Below you'll find density of states near the Fermi level and work function for 10 films with (001) faces that contain nitrogen. These are calculated values. I used VASP with PBE. The structures were relaxed first, with PBEsol. These calculations used them as they were.

\begin{tabular}{lrrrr}
\hline
crystal & crystal structure & film & DOS within 0.2 eV of the Fermi level (states/eV per atom) & work function (eV) \\
\hline
ZrHfN2(001) & I4\_1/amd & 4.5 Å & 0.497 & 2.8 \\
ZrTi4N5(001) & I4/m & 8.6 Å & 0.466 & 2.6 \\
TiN(001) & rock salt & 6.3 Å & 0.404 & 2.9 \\
Ti4VCN4(001) & Immm & 22.3 Å & 0.442 & 3.3 \\
HfTi2N3(001) & Immm & 9.2 Å & 0.348 & 3.2 \\
HfTi4N5(001) & Immm & 15.1 Å & 0.457 & 3.0 \\
Ti3Nb2N5(001) & Immm & 22.8 Å & 0.462 & 3.4 \\
Zr3CN2(001) & I4/mmm & 13.8 Å & 0.266 & 2.4 \\
Hf3C2N(001) & I4/mmm & 6.9 Å & 0.209 & 3.3 \\
Ti2N(001) & rutile & 6.0 Å & 1.074 & 3.2 \\
\hline
\end{tabular}

Sorting by density of states near the Fermi level doesn't put the work functions in any clear order. Hf3C2N(001) has the lowest density of states near the Fermi level here, 0.209 states/eV per atom. At the other end is Ti2N(001), with 1.074 states/eV per atom. Of these crystals, 3 contain carbon. Their mean density of states near the Fermi level is 0.306 states/eV per atom, against 0.530 states/eV per atom for the rest.